### On the maximum zone-centre phonon frequency without LO shift, density and minimum optical phonon frequency of crystals of space group P4/mmm

The table below collects the maximum zone-centre phonon frequency without LO shift, density and minimum optical phonon frequency of 7 crystals of space group P4/mmm, all of them calculated with SevenNet-l3i5 in SevenNet.

| crystal | max. phonon at Γ, no LO shift (cm⁻¹) | density (g/cm³) | min. optical phonon at Γ (cm⁻¹) |
|---|---|---|---|
| KScSn2O6 | 822.30 | 5.26 | -260 |
| Ti2SnPbO6 | 678.68 | 6.90 | -199 |
| Sr2NbPbO6 | 610.47 | 6.23 | -155 |
| Ce3ZrO8 | 592.41 | 6.80 | 50 |
| ZrAl | 280.91 | 5.06 | 238 |
| Ti2RuMo | 259.56 | 8.02 | 146 |
| GaInS2 | 239.96 | 4.97 | 63 |

The minimum optical phonon frequencies range from -260 cm⁻¹ for KScSn2O6 up to 238 cm⁻¹ for ZrAl. Comparing the minimum optical phonon frequency with the maximum zone-centre phonon frequency without LO shift, one finds that a higher minimum optical phonon frequency goes with a lower maximum zone-centre phonon frequency without LO shift in most of the table. A departure from this tendency is seen for ZrAl and GaInS2. Of the two, ZrAl has the higher minimum optical phonon frequency, 238 cm⁻¹ compared with 63 cm⁻¹, whereas its maximum zone-centre phonon frequency without LO shift, 280.91 cm⁻¹, is higher than the 239.96 cm⁻¹ of GaInS2. Grouping the crystals shows a mean minimum optical phonon frequency of -141 cm⁻¹ for the 4 that contain oxygen, set against 149 cm⁻¹ for all the others. Negative values in the phonon table are to be read as imaginary frequencies, which signal that the structure in this form does not correspond to a stable arrangement. Whether all of these crystals can be made is not something these calculations can tell, and several of them are known only on paper.